## Computed mean nearest-neighbour distance, maximum zone-centre phonon frequency without LO shift and minimum optical phonon frequency for a set of crystals that contain tellurium

For 9 crystals that contain tellurium, the mean nearest-neighbour distance, maximum zone-centre phonon frequency without LO shift and minimum optical phonon frequency were determined by calculation. The method was r2SCAN and the code was GPAW.

| crystal | mean nearest-neighbour distance (Å) | max. phonon at Γ, no LO shift (cm⁻¹) | min. optical phonon at Γ (cm⁻¹) |
|---|---|---|---|
| Sc2BeP2Te (P-6m2) | 2.3700 | 909.8 | 65 |
| MgMnTeSe (Pmm2) | 2.6222 | 271.8 | 64 |
| Zn3BeTe4 (P3m1) | 2.5663 | 461.2 | 38 |
| Zn3Te2Se (I-4m2) | 2.5584 | 206.1 | 55 |
| InTlTe2 (I4/mcm) | 3.0269 | 187.1 | 14 |
| Y4As2Te3 (P-6m2) | 2.9931 | 219.6 | -40 |
| ZnHg3Te4 (P-4m2) | 2.7742 | 169.7 | 21 |
| LiTaTe2 (P6_3/mmc) | 2.8306 | 343.4 | 31 |
| Hg2TeS (P6_3mc) | 2.6447 | 254.1 | 13 |

The minimum optical phonon frequency and the mean nearest-neighbour distance broadly move in opposite directions: where the former is higher, the latter is usually smaller. LiTaTe2 and Hg2TeS run counter to this tendency. The minimum optical phonon frequency of LiTaTe2 (31 cm⁻¹) exceeds that of Hg2TeS (13 cm⁻¹), whereas the mean nearest-neighbour distance of LiTaTe2 (2.8306 Å) is larger than that of Hg2TeS (2.6447 Å). The mean nearest-neighbour distance is largest for InTlTe2, at 3.0269 Å, and smallest for Sc2BeP2Te, at 2.3700 Å.

Imaginary phonon frequencies appear in the table as negative values. Their occurrence demonstrates that the structure is not stable in the form considered.